## Tabulated work function and density of states near the Fermi level of films with (111) faces

For 12 films with (111) faces, the work function and density of states near the Fermi level were calculated with LDA in VASP. The values are collected in the following table. Before these calculations, all structures were relaxed with PBEsol.

| crystal | crystal structure | film | work function (eV) | DOS within 0.2 eV of the Fermi level (states/eV per atom) |
|---|---|---|---|---|
| Sc3Al(111) | Cu3Au type | 12.6 Å | 3.92 | 1.55 |
| Li2Al3Au3(111) | – | 9 Å, Al at the surface | 4.26 | 0.37 |
| AuSn2(111) | fluorite | 11.6 Å | 4.30 | 0.42 |
| ScIn3(111) | Cu3Au type | 12.9 Å | 4.32 | 0.57 |
| Zr3Al(111) | Cu3Au type | 10.0 Å | 4.36 | 1.52 |
| Fe(111) | bcc | 8.9 Å | 4.39 | 1.38 |
| V7W2(111) | – | 8 Å, W at the surface | 4.39 | 1.08 |
| ScAl3(111) | Cu3Au type | 11.8 Å | 4.48 | 0.49 |
| Ru2SiGe3(111) | – | 14 Å, Si at the surface | 5.00 | 0.68 |
| MgPd3(111) | Cu3Au type | 4.5 Å | 5.01 | 0.98 |
| Fe3Pt(111) | Cu3Au type | 8.5 Å | 5.28 | 1.35 |
| CoSi2(111) | fluorite | 15.4 Å | 5.28 | 0.47 |

The values in the table reveal no clear connection between work function and density of states near the Fermi level.